Computed band gaps of crystals of space group P3m1

The table lists the band gaps of 9 crystals of space group P3m1, calculated with G0W0@PBE in VASP. The calculations start from structures that had already been relaxed with LDA. The column for mean atomic mass reflects only the formula of each crystal, not any calculated property.

| crystal | mean atomic mass (u) | band gap (eV) |
|---|---|---|
| MgZn2O3 | 33.8 | 2.94 |
| MgZnO2 | 30.4 | 3.71 |
| GaAlAs2 | 61.6 | 1.71 |
| YAl4GaN6 | 29.2 | 3.60 |
| GaAlN2 | 31.2 | 4.49 |
| Cd3SeS2 | 80.1 | 1.50 |
| AlBN2 | 16.5 | 5.61 |
| GaAlP2 | 39.7 | 2.29 |
| GaAlSb2 | 85.1 | 0.85 |

Of all entries, the largest band gap belongs to AlBN2 (5.61 eV) and the smallest band gap to GaAlSb2 (0.85 eV). A larger band gap tends to go with a lower mean atomic mass, although not in every case. Take GaAlN2 and YAl4GaN6. The band gap of GaAlN2 is larger, 4.49 eV against 3.60 eV, but its mean atomic mass, 31.2 u, is higher than that of YAl4GaN6, 29.2 u. Replacing one element by the heavier members of its group lowers the band gap at every step: GaAlN2 4.49 eV, GaAlP2 2.29 eV, GaAlAs2 1.71 eV, GaAlSb2 0.85 eV.